## Table of density, effective electron mass and effective hole mass for crystals of three elements

Calculations with r2SCAN in VASP gave the density, effective electron mass and effective hole mass of 13 crystals of three elements, which are listed in the table.

| crystal | structure | density (g/cm³) | electron mass (mₑ) | hole mass (mₑ) |
|---|---|---|---|---|
| TiNi2O4 | spinel | 5.3 | 2.19 | 1.61 |
| Na4PbO3 | Cc | 4.2 | 1.54 | 3.51 |
| SrSO3 | P2_1/m | 3.9 | 1.02 | 2.35 |
| Ca2SiO4 | I4/mmm | 3.8 | 0.62 | 1.08 |
| TeSeO4 | Ima2 | 4.8 | 0.51 | 1.55 |
| Bi2TeO6 | Cmce | 8.8 | 0.48 | 2.63 |
| AlGa2P3 | P3m1 | 3.5 | 0.38 | 0.28 |
| Si3Ge3N8 | Pm | 4.3 | 0.36 | 1.29 |
| Al3Ga5C6 | Pm | 5.0 | 0.25 | 0.45 |
| KZn4As3 | P4/mmm | 5.0 | 0.22 | 0.54 |
| Zn2CdTe3 | Cmc2_1 | 5.7 | 0.11 | 0.27 |
| Ga8As5P3 | P2 | 4.9 | 0.08 | 0.16 |
| AlGa4As5 | R3m | 5.0 | 0.07 | 0.14 |

Of all entries, Na4PbO3 had the largest effective hole mass, at 3.51 mₑ, and AlGa4As5 the smallest, at 0.14 mₑ. Where the effective electron mass was larger, the effective hole mass was mostly larger too. An example that did not follow was TiNi2O4 against Bi2TeO6. The effective electron mass was 2.19 mₑ for TiNi2O4 and 0.48 mₑ for Bi2TeO6, yet the effective hole mass of TiNi2O4 (1.61 mₑ) was smaller than that of Bi2TeO6 (2.63 mₑ). The 6 crystals that contain oxygen averaged 2.12 mₑ in effective hole mass, while all other crystals averaged 0.45 mₑ.